The table lists 16 point defects in crystals that contain carbon with their substitution energy and density of states near the Fermi level. All values were calculated with r2SCAN in VASP.

| crystal | crystal structure | defect | substitution energy (eV) | DOS within 0.4 eV of the Fermi level (states/eV per atom) |
|---|---|---|---|---|
| GaMo2C | P6_3/mmc | Zn-doped, cell of 32 atoms | 0.33 | 0.54 |
| NbSiC2 | P6_3mc | N-doped, cell of 32 atoms | −1.01 | 0.42 |
| WMoSi2C4 | P3m1 | Ga-doped, cell of 32 atoms | 1.57 | 0.38 |
| TaNbC2 | R-3m | W-doped, cell of 32 atoms | 1.87 | 0.33 |
| Zr3NbC2N2 | R-3m | W-doped, cell of 32 atoms | 1.57 | 0.30 |
| Zr2CN | P4/mmm | Cl-doped, cell of 32 atoms | 1.64 | 0.29 |
| TaNbCN | R-3m | Bi-doped, cell of 32 atoms | 6.96 | 0.29 |
| ZrTa5C6 | P-3m1 | N-doped, cell of 48 atoms | −0.80 | 0.29 |
| ZrTa4C5 | R-3m | Cl-doped, cell of 40 atoms | 2.38 | 0.28 |
| Ti3WC4 | R-3m | Hf-doped, cell of 32 atoms | 0.10 | 0.25 |
| Hf2TlC | P6_3/mmc | N-doped, cell of 32 atoms | −1.45 | 0.25 |
| NbSi3C4 | P3m1 | N-doped, cell of 32 atoms | −2.29 | 0.20 |
| Si3Sn2C | P3m1 | In-doped, cell of 24 atoms | 0.69 | 0.19 |
| CdSiTeC | R3m | Al-doped, cell of 28 atoms | −1.90 | 0.17 |
| YB2C2 | P4/mbm | Ta-doped, cell of 40 atoms | 3.89 | 0.15 |
| Si9GeC4 | Cm | Ga-doped, cell of 28 atoms | 0.21 | 0.10 |

- There is no clear link between density of states near the Fermi level and substitution energy in this table.
- Take the averages. The 3 crystals that contain nitrogen come to 3.39 eV in substitution energy, and the rest to 0.28 eV.
- The highest substitution energy belongs to Bi-doped TaNbCN, with 6.96 eV. The lowest substitution energy belongs to N-doped NbSi3C4, with −2.29 eV.

Each defect carries no charge. The energies assume atoms are exchanged with the pure elements.